Calculations with PET-MAD-S 1.6, run in UPET 0.3.1, provide the shear modulus, bulk modulus, formation energy and mean nearest-neighbour distance of the 9 crystals of space group Cm that contain germanium in the table below.

```json
[
  {"crystal": "W3Si5Ge", "shear modulus (GPa)": 167.20, "bulk modulus (GPa)": 197, "formation energy (eV/atom)": -0.2243, "mean nearest-neighbour distance (Å)": 2.5922},
  {"crystal": "Ba3CdSiGe4", "shear modulus (GPa)": 25.68, "bulk modulus (GPa)": 44, "formation energy (eV/atom)": -0.5193, "mean nearest-neighbour distance (Å)": 2.8336},
  {"crystal": "Si2Ge", "shear modulus (GPa)": 50.65, "bulk modulus (GPa)": 82, "formation energy (eV/atom)": 0.0026, "mean nearest-neighbour distance (Å)": 2.3677},
  {"crystal": "Sr3CdSiGe4", "shear modulus (GPa)": 25.62, "bulk modulus (GPa)": 47, "formation energy (eV/atom)": -0.4784, "mean nearest-neighbour distance (Å)": 2.7754},
  {"crystal": "Si3Ge4SnPbC", "shear modulus (GPa)": 37.16, "bulk modulus (GPa)": 72, "formation energy (eV/atom)": 0.3164, "mean nearest-neighbour distance (Å)": 2.2856},
  {"crystal": "HfSi3Ge2C2", "shear modulus (GPa)": 72.36, "bulk modulus (GPa)": 125, "formation energy (eV/atom)": 0.0363, "mean nearest-neighbour distance (Å)": 2.0649},
  {"crystal": "Si5Ge3PbC3", "shear modulus (GPa)": 60.52, "bulk modulus (GPa)": 103, "formation energy (eV/atom)": 0.3654, "mean nearest-neighbour distance (Å)": 2.0569},
  {"crystal": "Ba2SrCdSiGe4", "shear modulus (GPa)": 24.78, "bulk modulus (GPa)": 43, "formation energy (eV/atom)": -0.5012, "mean nearest-neighbour distance (Å)": 2.8213},
  {"crystal": "Si9Ge5", "shear modulus (GPa)": 50.27, "bulk modulus (GPa)": 81, "formation energy (eV/atom)": 0.0019, "mean nearest-neighbour distance (Å)": 2.3728}
]
```

In most cases, a crystal with a larger mean nearest-neighbour distance shows a lower formation energy. The tendency does not hold for Si3Ge4SnPbC and HfSi3Ge2C2. Although Si3Ge4SnPbC has a larger mean nearest-neighbour distance (2.2856 Å against 2.0649 Å), its formation energy is higher than that of HfSi3Ge2C2 (0.3164 eV/atom against 0.0363 eV/atom).